# Maximum atomic spin moments of crystals that contain nickel, as calculated

What you see in the table are the maximum atomic spin moments of 13 crystals that contain nickel, calculated with LDA using GPAW. The crystal structures were relaxed beforehand with r2SCAN, and these calculations start from those structures. Unlike the other columns, the mean atomic mass is fixed by the formula alone.

| crystal | structure | max. spin moment of an atom (μB) | mean atomic mass (u) |
|---|---|---|---|
| AlNiCu3 | Cm | 0.000 | 55 |
| Al4Co2Ni | Cm | 0.239 | 41 |
| Al7Co3Ni2Pt2 | P2/m | 0.394 | 62 |
| V2NiPt5Si8 | Pm | 0.507 | 85 |
| NiCu2SnS4 | I-4 | 0.548 | 54 |
| CoNi2Ir3Si3 | P3m1 | 0.678 | 93 |
| CsNiI3 | P6_3/mmc | 1.180 | 114 |
| CoNi | NiAs type | 1.633 | 59 |
| Co4Ni5Cu3 | Pmm2 | 1.682 | 60 |
| Co6NiPt | P-6m2 | 1.703 | 76 |
| Mn6AlNi | Pm-3 | 2.262 | 52 |
| Cr3NiSb4 | P-3m1 | 2.734 | 88 |
| MnNi3 | Cu3Au type | 2.895 | 58 |

In this table there is no clear connection between the maximum atomic spin moment and the mean atomic mass. If you scan the maximum atomic spin moment column, the top value belongs to MnNi3 with 2.895 μB and the bottom value to AlNiCu3 with 0.000 μB.